## Density of states near the Fermi level and work function in films with (110) faces

The table lists the density of states near the Fermi level and work function of 11 films with (110) faces. All values were calculated with PBE in PySCF.

| crystal | crystal structure | film | DOS within 0.2 eV of the Fermi level (states/eV per atom) | work function (eV) |
|---|---|---|---|---|
| Ru(110) | – | 9 Å, Ru at the surface | 1.306 | 4.3 |
| Mo(110) | bcc | 6.7 Å | 1.023 | 4.8 |
| NbW(110) | – | 9 Å, W at the surface | 0.859 | 4.8 |
| Ba2SrHg3(110) | – | 8 Å, Ba at the surface | 1.022 | 2.3 |
| Pt2Rh3Re5(110) | – | 10 Å, Pt at the surface | 1.179 | 5.1 |
| Ir2Ru5(110) | – | 9 Å, Ir at the surface | 1.277 | 3.1 |
| SrHg(110) | – | 8 Å, Sr at the surface | 0.891 | 2.7 |
| AlRu(110) | CsCl type | 6.4 Å | 0.977 | 4.8 |
| RhRe(110) | – | 10 Å, Rh at the surface | 1.220 | 4.9 |
| MoGe2(110) | I4/mmm | 9.4 Å | 0.643 | 4.3 |
| Nb(110) | – | 9 Å, Nb at the surface | 1.343 | 4.8 |

The lowest density of states near the Fermi level belongs to MoGe2(110) (0.643 states/eV per atom). The highest belongs to Nb(110) (1.343 states/eV per atom). We find no clear link between the work function and the density of states near the Fermi level here.